# Crystals that contain iron, calculated formation energy, elastic constant C11 and volume per atom

In the table below, 9 crystals that contain iron are listed together with their formation energy, elastic constant C11 and volume per atom, which were calculated with PET-OMat-S using UPET.

| crystal | structure | formation energy (eV/atom) | C11 (GPa) | volume per atom (Å³) |
|---|---|---|---|---|
| LaCeFe2Ge2 | P4mm | -0.50 | 139.59 | 20.15 |
| TaFeSb | half-Heusler | -0.28 | 323.23 | 17.58 |
| FeAu7 | Im-3m | 0.11 | 124.82 | 17.51 |
| FeCu2 | fluorite | 0.64 | 98.70 | 14.35 |
| FePd | CsCl type | 0.06 | 80.65 | 14.14 |
| TiFeCoPt | P4mm | -0.37 | 163.18 | 13.56 |
| Ti2Fe8WMo | P3m1 | -0.14 | 252.58 | 12.30 |
| Fe4CoNi2Pt | P4mm | -0.02 | 130.28 | 12.16 |
| Fe5Co6CuPt2 | P4mm | -0.04 | 236.47 | 12.07 |

TaFeSb is found to have the highest elastic constant C11 in the table (323.23 GPa), while FePd has the lowest (80.65 GPa). Crystals with a higher formation energy mostly have a lower elastic constant C11. Ti2Fe8WMo and LaCeFe2Ge2 run against this tendency. Although Ti2Fe8WMo has the higher formation energy (-0.14 eV/atom, compared with -0.50 eV/atom for LaCeFe2Ge2), its elastic constant C11 of 252.58 GPa is higher than the 139.59 GPa of LaCeFe2Ge2.